## Calculated density of states near the Fermi level, mean nearest-neighbour distance, formation energy and density for crystals of space group Amm2

Here we look at 11 crystals of space group Amm2. Their density of states near the Fermi level, mean nearest-neighbour distance, formation energy and density were calculated with PBEsol in the unnamed plane-wave code and are given in the table.

\begin{tabular}{lrrrr}
\hline
crystal & DOS within 0.2 eV of the Fermi level (states/eV per atom) & mean nearest-neighbour distance (Å) & formation energy (eV/atom) & density (g/cm³) \\
\hline
Y3Hf3CoHg2 & 1.267 & 2.81 & -0.2535 & 10.3 \\
Y3Mg3Ag2Au & 0.963 & 2.87 & -0.2377 & 6.2 \\
NbMnB2 & 0.598 & 2.03 & -0.5840 & 7.2 \\
Ti2TaPd3Ge3 & 0.504 & 2.54 & -0.6502 & 9.8 \\
TiAl6Ru3 & 0.425 & 2.56 & -0.5328 & 6.1 \\
Mg6PdSb & 0.417 & 2.88 & -0.1980 & 3.8 \\
Hf2TiTaN2 & 0.407 & 2.12 & -1.2809 & 12.3 \\
InCuSn & 0.340 & 2.82 & 0.0601 & 8.1 \\
V3CN2 & 0.288 & 1.92 & -0.8200 & 5.8 \\
Ta3CN2 & 0.222 & 2.08 & -1.0055 & 14.1 \\
Pd3PtSi4 & 0.209 & 2.45 & -0.6136 & 9.2 \\
\hline
\end{tabular}

Crystals with a higher formation energy mostly have a larger mean nearest-neighbour distance as well. Not every pair fits. NbMnB2 has a formation energy of -0.5840 eV/atom and Ti2TaPd3Ge3 one of -0.6502 eV/atom, so the formation energy of NbMnB2 is higher, but the mean nearest-neighbour distance of NbMnB2 is smaller: 2.03 Å, compared with 2.54 Å for Ti2TaPd3Ge3. Likewise, V3CN2 has a higher formation energy than Hf2TiTaN2 (-0.8200 eV/atom and -1.2809 eV/atom, respectively), while its mean nearest-neighbour distance is smaller (1.92 Å against 2.12 Å).